For 8 crystals of space group Pm that contain selenium, effective electron mass and effective hole mass were computed. The method was r2SCAN+D3(BJ), and the program was VASP 6.6.1. The table shows the results. The structures used here come from a relaxation with PBE+D3(BJ). That step came first. No calculation is needed for the mean atomic mass. The formula gives it.

| crystal | electron mass (mₑ) | mean atomic mass (u) | hole mass (mₑ) |
|---|---|---|---|
| BiSbTe2Se | 0.174 | 133.0 | 0.1 |
| BiSb3Te4Se2 | 0.210 | 124.3 | 0.1 |
| Bi2Sb2Se3S3 | 0.224 | 99.5 | 0.3 |
| GaIn3Se4 | 0.111 | 91.3 | 0.2 |
| Sn4Se5S3 | 0.306 | 80.5 | 0.7 |
| Sb8Se5S7 | 0.373 | 79.7 | 0.7 |
| Sb8SeS11 | 0.465 | 70.3 | 0.9 |
| SiSnSe2S2 | 0.263 | 61.5 | 0.6 |

5 crystals contain sulfur. Their mean effective hole mass is 0.6 mₑ. For the others it is 0.1 mₑ. A larger effective electron mass mostly goes with a larger effective hole mass. BiSb3Te4Se2 and GaIn3Se4 break the trend. The effective electron mass is larger for BiSb3Te4Se2 (0.210 mₑ) than for GaIn3Se4 (0.111 mₑ). The effective hole mass is smaller for BiSb3Te4Se2 (0.1 mₑ) than for GaIn3Se4 (0.2 mₑ).